The table lists the change in volume per atom, substitution energy and distance to the site's neighbours of 10 point defects in crystals that contain gallium. All values were calculated with PET-OMat-S+D3(BJ) in UPET.

\begin{tabular}{lrrrrr}
\hline
crystal & crystal structure & defect & change in volume (\%) & substitution energy (eV) & mean distance to neighbours (Å) \\
\hline
CsKGaAgF6 & F-43m & Ba-doped, cell of 40 atoms & -0.886 & -1.94 & 2.904 \\
GaInO3 & R32 & Zn-doped, cell of 40 atoms & -0.844 & 1.47 & 2.186 \\
Ga2SeS & P-6m2 & Si-doped, cell of 32 atoms & -0.825 & 0.93 & 2.376 \\
GaCuSe2 & I-42d & Fe-doped, cell of 32 atoms & -0.680 & 1.05 & 2.384 \\
GaAs & zinc blende & Fe-doped, cell of 54 atoms & -0.403 & 1.61 & 2.382 \\
GaIn3Se3S & P3m1 & Cd-doped, −1.6\% biaxial strain in the (0001) plane, cell of 32 atoms & -0.399 & 0.67 & 2.664 \\
Ga2S3 & P6\_1 & As-doped, cell of 30 atoms & 0.398 & 1.99 & 2.435 \\
Sc2AlGaO6 & R3 & Zn-doped, cell of 40 atoms & 0.686 & 2.33 & 2.143 \\
AlGa4P5 & R3m & As-doped, cell of 30 atoms & 0.809 & 0.35 & 2.427 \\
GaN & zinc blende & Ag-doped, cell of 32 atoms & 1.998 & 5.64 & 2.172 \\
\hline
\end{tabular}

Of all crystals in the table, Ba-doped CsKGaAgF6 has the largest distance to the site's neighbours, at 2.904 Å. The smallest distance to the site's neighbours belongs to Zn-doped Sc2AlGaO6, at 2.143 Å. Crystals with a higher substitution energy mostly have a smaller distance to the site's neighbours. This is a tendency, not a strict rule. As-doped Ga2S3 and Si-doped Ga2SeS do not fit the tendency. As-doped Ga2S3 has a higher substitution energy (1.99 eV, against 0.93 eV for Si-doped Ga2SeS). Its distance to the site's neighbours is larger all the same (2.435 Å, against 2.376 Å).

Two conventions apply. The defects are neutral. Their energies refer to exchange of atoms with the pure elements.